## Calculated mean nearest-neighbour distance and surface energy of films with (11-20) faces that contain nitrogen

The table below lists the mean nearest-neighbour distance and surface energy of 14 films with (11-20) faces that contain nitrogen, all calculated with MACE-MPA-0 in MACE.

```
crystal          crystal structure   film  mean nearest-neighbour distance (Å)  surface energy (J/m²)
InAlN2(11-20)                 P3m1  6.6 Å                                1.918                   1.32
Sc3AlN4(11-20)                R-3m  4.7 Å                                2.050                   2.62
InN(11-20)                wurtzite  3.5 Å                                2.083                   1.01
Ga2PN(11-20)                  P3m1  3.6 Å                                1.963                   0.32
TiMoN2(11-20)                P-6m2  4.3 Å                                2.004                   2.17
NbMoN2(11-20)             P6_3/mmc  7.2 Å                                2.096                   2.25
ZnSiN2(11-20)                  R3m  4.6 Å                                1.750                   1.23
Y2ScAlN4(11-20)                R3m  6.6 Å                                2.060                   1.56
CdGeN2(11-20)                 P3m1  8.2 Å                                1.936                   0.67
ScAlN2(11-20)                 P3m1  8.3 Å                                1.908                   1.40
VN(11-20)                  WC type  5.4 Å                                1.939                   2.02
NbVN2(11-20)                  P3m1  7.7 Å                                1.886                   1.26
MgReN2(11-20)             P6_3/mmc  4.3 Å                                2.011                   1.27
Ba2N(11-20)                   R-3m  5.9 Å                                2.518                   0.28
```

Knowing the mean nearest-neighbour distance of a crystal here tells us little about its surface energy, since the two do not appear to be related in any clear way. The surface energy is highest for Sc3AlN4(11-20) (2.62 J/m²) and lowest for Ba2N(11-20) (0.28 J/m²). It is instructive to look at Sc3AlN4(11-20) and Y2ScAlN4(11-20). Their mean nearest-neighbour distance hardly differs (2.050 Å, 2.060 Å), but the surface energy of Sc3AlN4(11-20) is 2.62 J/m² and that of Y2ScAlN4(11-20) is 1.56 J/m².